**Point defects in crystals that contain nickel and their maximum atomic spin moment and defect formation energy**

The table below lists the maximum atomic spin moment and defect formation energy of 8 point defects in crystals that contain nickel, all calculated at the PBEsol level with VASP.

```json
[
  {"crystal": "Ni8CO", "crystal structure": "P4/mmm", "defect": "B interstitial, cell of 41 atoms", "max. spin moment of an atom (μB)": 0.623, "defect formation energy (eV)": -0.5},
  {"crystal": "Fe2Ni3Pt3", "crystal structure": "Pmm2", "defect": "Pt-on-Fe antisite (site 2 of 2), cell of 32 atoms", "max. spin moment of an atom (μB)": 3.048, "defect formation energy (eV)": 0.5},
  {"crystal": "Ni", "crystal structure": "fcc", "defect": "N interstitial, cell of 28 atoms", "max. spin moment of an atom (μB)": 0.620, "defect formation energy (eV)": 0.6},
  {"crystal": "CoNi2RuGe4", "crystal structure": "Pm", "defect": "Co vacancy (site 2 of 2), cell of 31 atoms", "max. spin moment of an atom (μB)": 0.029, "defect formation energy (eV)": 1.1},
  {"crystal": "Ti2Ni", "crystal structure": "antifluorite", "defect": "Ti vacancy, cell of 23 atoms", "max. spin moment of an atom (μB)": 0.001, "defect formation energy (eV)": 1.4},
  {"crystal": "Na5NiSO2", "crystal structure": "P4/mmm", "defect": "N interstitial, cell of 37 atoms", "max. spin moment of an atom (μB)": 1.057, "defect formation energy (eV)": 1.9},
  {"crystal": "Ni3Sn", "crystal structure": "P6_3/mmc", "defect": "Sn vacancy, cell of 23 atoms", "max. spin moment of an atom (μB)": 0.042, "defect formation energy (eV)": 3.6},
  {"crystal": "NiP2O6", "crystal structure": "P-31m", "defect": "O vacancy, cell of 26 atoms", "max. spin moment of an atom (μB)": 1.628, "defect formation energy (eV)": 5.1}
]
```

The maximum atomic spin moment does not appear to follow the defect formation energy in any consistent way here. No crystal in the table exceeds the O vacancy in NiP2O6 in defect formation energy (5.1 eV), and none falls below the B interstitial in Ni8CO (−0.5 eV).